# Crystals that contain oxygen: computed shear modulus, formation energy, Poisson's ratio and effective electron mass

For 15 crystals that contain oxygen, the shear modulus, formation energy, Poisson's ratio and effective electron mass were computed with LDA in the unnamed code. The table shows them.

| crystal | shear modulus (GPa) | formation energy (eV/atom) | Poisson's ratio | electron mass (mₑ) |
|---|---|---|---|---|
| LiBiSO (P4/nmm) | 43.29 | −1.314 | 0.269 | 0.260 |
| Ga3InCu4O8 (C2/m) | 57.38 | −1.495 | 0.350 | 0.488 |
| MgZnIn4O8 (F-43m) | 63.08 | −1.978 | 0.324 | 0.217 |
| CaSn2PbO6 (P4/mmm) | 90.63 | −2.027 | 0.281 | 0.261 |
| Li8SnO6 (P6_3cm) | 46.08 | −2.070 | 0.263 | 0.612 |
| HfCd2SnO6 (C2/m) | 59.82 | −2.230 | 0.364 | 0.265 |
| HfSnPb2O6 (C2/m) | 77.05 | −2.266 | 0.312 | 0.313 |
| AlGa2InO6 (R3) | 100.29 | −2.386 | 0.301 | 0.273 |
| LiTa2AgO6 (R32) | 70.61 | −2.605 | 0.326 | 0.613 |
| Na2Li2TaNb3O12 (R3) | 70.79 | −2.865 | 0.256 | 1.240 |
| YNbSiGeO8 (I-4m2) | 92.50 | −2.971 | 0.314 | 2.264 |
| Ca2HfSnO6 (C2/m) | 89.85 | −3.144 | 0.286 | 0.534 |
| MgZnAl4O8 (F-43m) | 106.91 | −3.172 | 0.282 | 0.382 |
| ScAl2GaO6 (R3) | 110.85 | −3.199 | 0.292 | 0.493 |
| ThHfSi2O8 (I-4m2) | 79.85 | −3.564 | 0.331 | 1.651 |

In most cases, the crystal with the higher formation energy has the lower shear modulus. Not every pair follows the tendency. CaSn2PbO6 has a higher formation energy than LiTa2AgO6 (−2.027 eV/atom against −2.605 eV/atom), yet its shear modulus of 90.63 GPa is higher than the 70.61 GPa of LiTa2AgO6. Of the crystals in the table, ScAl2GaO6 has the highest shear modulus, 110.85 GPa, and LiBiSO the lowest shear modulus, 43.29 GPa.